# Surface energy and net spin moment per atom for a set of films that contain cobalt

Here we collect calculated values of the surface energy and net spin moment per atom for 7 films that contain cobalt. Every value comes from LDA calculations run in VASP.

| crystal | crystal structure | film | surface energy (J/m²) | net moment per atom (μB) |
|---|---|---|---|---|
| CoAg(11-20) | WC type | 6.6 Å | 1.433 | 0.80 |
| CoCuAg(110) | I4mm | 7.4 Å | 1.738 | 0.53 |
| CoPd(10-10) | P-3m1 | 9.1 Å | 2.049 | 1.01 |
| CrCoAs(100) | P4/nmm | 7.0 Å | 2.153 | 0.65 |
| TiMnCo2(110) | Heusler | 8.0 Å | 2.530 | 0.98 |
| CoPt(11-20) | R-3m | 6.6 Å | 2.593 | 1.10 |
| Fe2CoNi(110) | P4/mmm | 5.1 Å | 3.159 | 1.74 |

For the net spin moment per atom, the extremes are Fe2CoNi(110) (1.74 μB) and CoCuAg(110) (0.53 μB), the former being the largest and the latter the smallest. The net spin moment per atom and the surface energy tend to rise together: a larger net spin moment per atom mostly goes with a higher surface energy. The trend does not hold for CoAg(11-20) and CoCuAg(110). Although the net spin moment per atom of CoAg(11-20) is larger (0.80 μB against 0.53 μB), its surface energy of 1.433 J/m² is lower than the 1.738 J/m² of CoCuAg(110).